For this exercise we calculated the band gaps of 14 crystals that contain oxygen with optB88-vdW, using SIESTA 5.4.2, and collected the results in the table. The structures used here were not relaxed with the same method: they had been relaxed with LDA beforehand. The column with the mean atomic mass comes straight from the formula, not from the calculations.

```
crystal    structure  mean atomic mass (u)  band gap (eV)
Al2CoO4       spinel                 25.27            0.9
SiGeO4       P-42_1m                 27.45            3.1
VOF              R-3                 28.65            0.0
Sr2ZrTiO6     P4/mmm                 41.03            2.4
BaSrTi2O6     P4/mmm                 41.67            1.9
SrCaSn2O6      I-42m                 46.11            2.3
Sr2ZrSnO6     P4/mmm                 48.12            3.9
MnCd2NiO4       P3m1                 50.31            0.0
La2YScO6          Cm                 50.77            3.5
ZnIn2O4       spinel                 51.29            1.5
Sr2ZrPbO6     P4/mmm                 56.97            2.0
SrCaHf2O6      I-42m                 58.07            4.3
BaCaHf2O6       I4mm                 63.04            3.7
SrCaPb2O6      I-42m                 63.81            0.3
```

Knowing the band gap of a crystal here tells us little about its mean atomic mass.